Data brief: minimum direct gap and formation energy of crystals of space group P3m1

Using PBE in SIESTA 5.4.2, the minimum direct gap and formation energy were calculated for 12 crystals of space group P3m1, and the results are tabulated below. Unlike the other columns, the mean atomic mass comes from the formula alone.

| crystal | mean atomic mass (u) | minimum direct gap (eV) | formation energy (eV/atom) |
|---|---|---|---|
| AlGaIn2P4 | 56.28 | 0.67 | -0.3445 |
| MgZnGeO3 | 35.05 | 1.34 | -1.5793 |
| CaZnO2 | 34.36 | 1.77 | -2.1459 |
| MgZnTe2 | 86.22 | 1.57 | -0.6013 |
| CuAg2Br2Cl | 79.09 | 0.28 | -0.4474 |
| ZnBeO2 | 26.60 | 1.19 | -1.9710 |
| Zn2Cd3HgSe6 | 95.20 | 0.29 | -0.5613 |
| Mg3CdSe2S2 | 50.92 | 2.18 | -1.2135 |
| Al3Ga2BP6 | 34.75 | 0.64 | -0.3752 |
| Cd5PbSe6 | 103.59 | 0.93 | -0.5728 |
| Mg2Cd2HgTe5 | 111.20 | 0.64 | -0.5295 |
| CuAuI2 | 128.58 | 0.49 | -0.0824 |

Mg3CdSe2S2 has the largest minimum direct gap (2.18 eV), while CuAg2Br2Cl has the smallest minimum direct gap (0.28 eV). Where the formation energy is higher, the minimum direct gap is mostly smaller. AlGaIn2P4 and Zn2Cd3HgSe6 run against this: AlGaIn2P4 has the higher formation energy (-0.3445 eV/atom against -0.5613 eV/atom), yet its minimum direct gap is larger, 0.67 eV against 0.29 eV. Splitting the table, the 4 crystals that contain magnesium give a mean minimum direct gap of 1.43 eV, and the rest give 0.78 eV.